The following band gap and isotopically pure lattice thermal conductivity at 300 K values were obtained from VASP 6.6.1 calculations with PBEsol. The set comprised 9 crystals of three elements.

```
crystal,structure,band gap (eV),"lattice thermal conductivity at 300 K, single isotopes (W/(m K))"
Sr2AsI,R-3m,1.33,2
Rb2HgO2,I4/mmm,2.12,2
Al2HgS4,spinel,1.31,4
LaSF,P4/nmm,1.28,5
Zn2CdSe3,Imm2,0.86,8
NaAlSi,half-Heusler,0.33,8
MgCdS2,P-4m2,2.03,11
Li2HfN2,P-3m1,1.85,15
GaAl3N4,R-3m,3.06,19
```

The band gap and the isotopically pure lattice thermal conductivity at 300 K appeared unrelated for this set.